# Energy above the bulk and layer spacing in sheets that contain bismuth

Calculated with MACE-MPA-0+D3(BJ) in MACE: energy above the bulk and layer spacing of 10 sheets that contain bismuth.

```
crystal,form,energy above the bulk (J/m²),layer spacing (Å)
LiBiBr2Cl2,3 layers,0.21,4.956
BiI3,3 layers,0.21,6.820
BiBrO,2 layers,0.33,7.925
BiSb3Se6,2 layers,0.36,9.376
Bi2Se2S,2 layers,0.37,9.411
Bi2Se3,3 layers,0.37,9.517
BiAsTe2Se,2 layers,0.43,9.797
Bi2Te3,3 layers,0.48,10.245
MnBi2Te2Se2,2 layers,0.49,13.276
Bi2S2O,2 layers,0.83,13.699
```

Bi2S2O has the largest layer spacing in the table, 13.699 Å. LiBiBr2Cl2 has the smallest, 4.956 Å. Sorting by layer spacing brings out a trend. A larger layer spacing generally means a higher energy above the bulk. Averaged over the 3 crystals that contain tellurium, the layer spacing comes to 11.106 Å. Over the others it comes to 8.815 Å.